The table lists lattice parameter a and density for 7 crystals of the CsCl type that contain silver, all calculated with WC in GPAW.

```
crystal  a (Å)  density (g/cm³)
GaAg     3.239            8.681
ZnAg     3.122            9.458
AgF      2.953            8.182
AgCl     3.334            6.419
MgAg     3.287            6.182
CdAg     3.308           10.102
CoAg     3.019           10.068
```

In this set, density and lattice parameter a appeared unrelated. The lattice parameter a ranged from 2.953 Å for AgF to 3.334 Å for AgCl.